Entries: 7 crystals that contain copper. For each, mean nearest-neighbour distance and density as calculated with PET-OMat-S (UPET).

\begin{tabular}{lrr}
\hline
crystal & mean nearest-neighbour distance (Å) & density (g/cm³) \\
\hline
CuPt3 (P-6m2) & 2.69 & 18.15 \\
Co5CuAg2 (P3m1) & 2.52 & 9.28 \\
CoCu (Cm) & 2.45 & 8.96 \\
Co2Cu3 (Immm) & 2.44 & 8.93 \\
Zr2CoCu (Pm) & 2.67 & 7.45 \\
Cu2Se (Pn-3m) & 2.26 & 4.85 \\
Cu2ZnSnS4 (P-42m) & 2.34 & 4.49 \\
\hline
\end{tabular}

CuPt3 has the largest mean nearest-neighbour distance in the table, 2.69 Å. Cu2Se has the smallest, 2.26 Å. In most rows a higher density goes with a larger mean nearest-neighbour distance. CoCu and Zr2CoCu go against the trend. Density: 8.96 g/cm³ and 7.45 g/cm³. Mean nearest-neighbour distance: 2.45 Å and 2.67 Å, so the mean nearest-neighbour distance of CoCu is smaller.